## Table of volume per atom, formation energy and maximum zone-centre phonon frequency without LO shift for crystals of space group P6_3mc

The table lists the volume per atom, formation energy and maximum zone-centre phonon frequency without LO shift of 14 crystals of space group P6_3mc, as calculated with PET-OMat-S in UPET 0.3.1. The column of mean atomic mass is taken from the formulae and does not depend on the calculations.

| crystal | volume per atom (Å³) | formation energy (eV/atom) | mean atomic mass (u) | max. phonon at Γ, no LO shift (cm⁻¹) |
|---|---|---|---|---|
| ZnSnTe2 | 37.235 | -0.27 | 110 | 175.98 |
| BaSrMg4 | 32.411 | -0.09 | 54 | 211.60 |
| CdPbSeS | 29.824 | -0.50 | 108 | 207.18 |
| ZnPbS2 | 27.039 | -0.53 | 84 | 303.83 |
| ZnCdSe2 | 26.708 | -0.64 | 84 | 221.31 |
| AlGaInAs3 | 25.595 | -0.32 | 73 | 349.89 |
| ZnS | 20.215 | -0.82 | 49 | 328.42 |
| TaNiGe | 14.605 | -0.34 | 104 | 257.83 |
| SiSnC2 | 13.378 | 0.41 | 43 | 859.42 |
| TiNbC2 | 12.884 | -0.25 | 41 | 608.60 |
| ScGa2N3 | 12.739 | -0.86 | 38 | 681.65 |
| In2BN3 | 12.703 | 0.21 | 47 | 1179.51 |
| TaNbCN | 11.361 | -0.82 | 75 | 710.83 |
| RuBC | 8.509 | 0.26 | 41 | 820.47 |

The maximum zone-centre phonon frequency without LO shift ranges from 175.98 cm⁻¹ for ZnSnTe2 to 1179.51 cm⁻¹ for In2BN3. A general tendency is observed for the maximum zone-centre phonon frequency without LO shift to fall as the volume per atom rises. One departure is seen for AlGaInAs3, whose volume per atom of 25.595 Å³ is larger than the 14.605 Å³ of TaNiGe, while its maximum zone-centre phonon frequency without LO shift of 349.89 cm⁻¹ is higher than the 257.83 cm⁻¹ of TaNiGe. Although the volume per atom is almost equal for TiNbC2 (12.884 Å³) and In2BN3 (12.703 Å³), the maximum zone-centre phonon frequency without LO shift differs markedly, being 608.60 cm⁻¹ and 1179.51 cm⁻¹ respectively.

The ability to make all of these crystals is not demonstrated by such calculations, and some of them are known only on paper.